This file holds volume per atom, formation energy and effective hole mass for 8 crystals of space group P6_3mc. The values come from LDA calculations run in Quantum ESPRESSO. Unlike the other values, the mean atomic mass does not come from the calculations. It is fixed by the formula.

```
crystal  mean atomic mass (u)  volume per atom (Å³)  formation energy (eV/atom)  hole mass (mₑ)
K5AuAsP                    62                  30.3                     -0.4459            1.82
TiGeC2                     36                  12.2                      0.2303            1.47
MoTeSe                    101                  21.6                     -0.4633            1.05
K2SeO                      43                  22.4                     -1.1336            1.02
SiC                        20                  10.1                     -0.2833            0.65
TiSiC2                     25                  11.3                     -0.1007            0.62
HfSiC2                     58                  12.7                     -0.0487            0.35
ZrSiC2                     36                  12.9                      0.0075            0.18
```

The table shows a trend. Where the volume per atom is larger, the mean atomic mass is mostly higher. The trend does not hold for K5AuAsP and MoTeSe. Volume per atom: 30.3 Å³ for K5AuAsP, 21.6 Å³ for MoTeSe. Mean atomic mass: 62 u for K5AuAsP, 101 u for MoTeSe. So K5AuAsP has the larger volume per atom, but its mean atomic mass is lower. Down the group, the volume per atom shows no steady trend: TiSiC2 11.3 Å³, ZrSiC2 12.9 Å³, HfSiC2 12.7 Å³. The volume per atom is largest for K5AuAsP and smallest for SiC. The values are 30.3 Å³ and 10.1 Å³. For the 5 crystals that contain carbon, the volume per atom averages 11.8 Å³. For the remaining crystals it averages 24.8 Å³.